### Calculated volume per atom, elastic constant C44 and elastic constant C13 of crystals that contain silicon

For 18 crystals that contain silicon, the volume per atom, elastic constant C44 and elastic constant C13 were calculated with PBE in the unnamed plane-wave code. The values are collected in the following table.

```
crystal,volume per atom (Å³),C44 (GPa),C13 (GPa)
BaAl4Si3 (P4/mmm),21.64,11.83,35
ZnHgSiS4 (I-4),23.39,28.61,33
Si2Ge2SnC (P3m1),20.10,33.62,56
Hf2Si2PI (P4mm),20.04,33.90,28
Si7Ge5 (P3m1),21.71,44.60,25
Si9Ge5 (R3m),21.52,51.80,32
Si3Ge2C (P3m1),17.88,57.60,41
Mg4Si3SnN8 (P3m1),11.84,58.71,68
Si9Sn (I-4m2),21.78,65.19,52
Si9Ge (I-4m2),20.74,72.74,55
CoRuSi4 (P4/mmm),13.92,88.28,159
HfSi2SnO8 (I-4m2),11.06,90.41,138
HfTiSi2O8 (I-4m2),10.54,103.30,150
Si4PbC5 (R3m),11.96,106.25,51
SnSiO4 (P-42_1m),10.18,117.54,148
Si4GeC5 (P3m1),10.83,150.30,50
SiC (R3m),10.50,160.49,52
SiGeO4 (P-42_1m),8.87,169.08,166
```

The elastic constant C13 ranges from 25 GPa for Si7Ge5 to 166 GPa for SiGeO4. The volume per atom and the elastic constant C13 tend to move in opposite directions: where the volume per atom is larger, the elastic constant C13 is mostly lower.

The comparison of Si9Sn with Hf2Si2PI departs from the trend: the volume per atom is 21.78 Å³ for Si9Sn and 20.04 Å³ for Hf2Si2PI, but the elastic constant C13 is 52 GPa and 28 GPa, so Si9Sn has the higher value. The mean elastic constant C13 is 150 GPa among the 4 crystals that contain oxygen and 53 GPa among the others. With a volume per atom of 10.54 Å³ for HfTiSi2O8 and 10.50 Å³ for SiC, the two crystals are almost equal in this respect. Their elastic constant C13, however, is 150 GPa and 52 GPa. Not all of these crystals are necessarily accessible in practice. The calculations do not address this, and some exist only on paper.